Each row holds one of 9 point defects in crystals that contain aluminium. The columns give gap between filled and empty levels, outward shift of the neighbours and defect formation energy. The values come from calculations with PBE in VASP 6.6.1.

```
crystal,crystal structure,defect,gap between filled and empty levels (eV),mean outward shift of neighbours (Å),defect formation energy (eV)
ScAl2GaO6,R3,"Ga-on-Al antisite (site 1 of 2), cell of 40 atoms",4.048,0.1,3.074
AlInO3,Cm,"In-on-Al antisite (6-fold site), cell of 30 atoms",1.658,0.2,3.492
Al8Sb3As2P3,P3m1,"As-on-Sb antisite (site 1 of 3), cell of 48 atoms",0.112,-0.1,-0.918
YScAlN3,P3m1,"Y-on-Sc antisite, cell of 24 atoms",0.363,0.1,0.805
AlInSbAs,P222_1,"Al vacancy, cell of 31 atoms",0.000,-0.3,2.590
AlIn3N4,R3m,"Al-on-In antisite (site 3 of 3), cell of 32 atoms",0.100,-0.2,-2.768
Al2Ga3InP6,Pm,"In-on-Al antisite (site 1 of 2), cell of 24 atoms",1.449,0.1,0.941
AlGaInN3,P3m1,"Ga-on-Al antisite (site 1 of 2), cell of 36 atoms",0.578,0.1,1.729
AlCl3,R-3c,"Al-on-Cl antisite, cell of 32 atoms",1.865,0.0,8.928
```

Of the crystals in the table, the In-on-Al antisite in AlInO3 has the largest outward shift of the neighbours, at 0.2 Å. The smallest outward shift of the neighbours belongs to the Al vacancy in AlInSbAs, at −0.3 Å. Crystals with a larger gap between filled and empty levels mostly have a larger outward shift of the neighbours as well. The rule has exceptions. The tendency fails for the Al-on-Cl antisite in AlCl3 and the Y-on-Sc antisite in YScAlN3. The gap between filled and empty levels is 1.865 eV for the Al-on-Cl antisite in AlCl3 and 0.363 eV for the Y-on-Sc antisite in YScAlN3. The outward shift of the neighbours is 0.0 Å for the Al-on-Cl antisite in AlCl3 and 0.1 Å for the Y-on-Sc antisite in YScAlN3, so that of the Al-on-Cl antisite in AlCl3 is smaller. Split the table by whether the crystals contain gallium. The 3 that do have a mean outward shift of the neighbours of 0.1 Å. The others have a mean of 0.0 Å. The energies are for neutral defects. Exchange of atoms is with the pure elements.